# Computed effective hole mass, formation energy and mean nearest-neighbour distance of crystals that contain bismuth

Below are the effective hole mass, formation energy and mean nearest-neighbour distance of 11 crystals that contain bismuth, all calculated with r2SCAN in VASP 6.6.1.

```
crystal          structure  hole mass (mₑ)  formation energy (eV/atom)  mean nearest-neighbour distance (Å)
Al4Bi2SbAs           P-42m             0.1                      -0.183                                 2.59
Li6BiSb               Pmmn             0.3                      -0.699                                 2.83
Ca8BiSb3O2            Amm2             0.3                      -1.830                                 2.70
Cs2AgBiI2Br4        I4/mmm             0.3                      -1.323                                 3.11
Ba2NbBiO6             I4/m             0.4                      -2.746                                 2.19
Bi4TeSeO4             Cmmm             0.4                      -1.015                                 2.54
TiCoBi        half-Heusler             0.6                      -0.293                                 2.59
LaAl2BiO6           P4/nbm             1.1                      -2.981                                 2.02
V4Fe4BiSb3           P-43m             1.2                      -0.003                                 2.50
GaBiTeS2              Imm2             1.4                      -0.356                                 2.47
AlBiO3              I4/mcm             1.6                      -2.280                                 2.01
```

On the whole, the mean nearest-neighbour distance falls as the effective hole mass rises in this table. Li6BiSb doesn't follow this. Its effective hole mass is larger than that of Al4Bi2SbAs (0.3 mₑ against 0.1 mₑ), yet its mean nearest-neighbour distance, 2.83 Å, is larger than the 2.59 Å of Al4Bi2SbAs. The largest effective hole mass belongs to AlBiO3 (1.6 mₑ), while Al4Bi2SbAs has the smallest (0.1 mₑ).